Let's look at 11 crystals of space group P3m1 that contain selenium. We use SevenNet 0.13.0 with SevenNet-l3i5 to calculate their lattice parameter a and elastic constant C33, and the table sums them up. Whether all of these crystals can be made is something these calculations do not show. A few exist only on paper.

```
crystal,a (Å),C33 (GPa)
Cd6TeSe2S3,4.337,75.59
InAuTeSe,4.505,75.85
Cd5PbSe3S3,4.338,69.80
Ni3Se2S,3.668,80.14
Hg3SeS2,4.309,71.85
Zn4SeS3,3.902,118.93
Mn2Cd2Te3Se,4.156,73.03
BeCd5Se3S3,4.171,96.92
MgZn2SeS2,3.979,104.48
Cd5HgSe3S3,4.303,78.75
Mg2SeS,4.141,78.01
```

When the elastic constant C33 goes up, the lattice parameter a mostly goes down. Compare InAuTeSe with Hg3SeS2. With 75.85 GPa against 71.85 GPa, InAuTeSe has the higher elastic constant C33, yet its lattice parameter a of 4.505 Å comes out larger than the 4.309 Å we find for Hg3SeS2. The same thing happens with BeCd5Se3S3 and Mg2SeS. Going from Mg2SeS to BeCd5Se3S3, the elastic constant C33 rises from 78.01 GPa to 96.92 GPa, and still the lattice parameter a of BeCd5Se3S3, at 4.171 Å, is larger than the 4.141 Å of Mg2SeS. The elastic constant C33 runs from 69.80 GPa for Cd5PbSe3S3 up to 118.93 GPa for Zn4SeS3.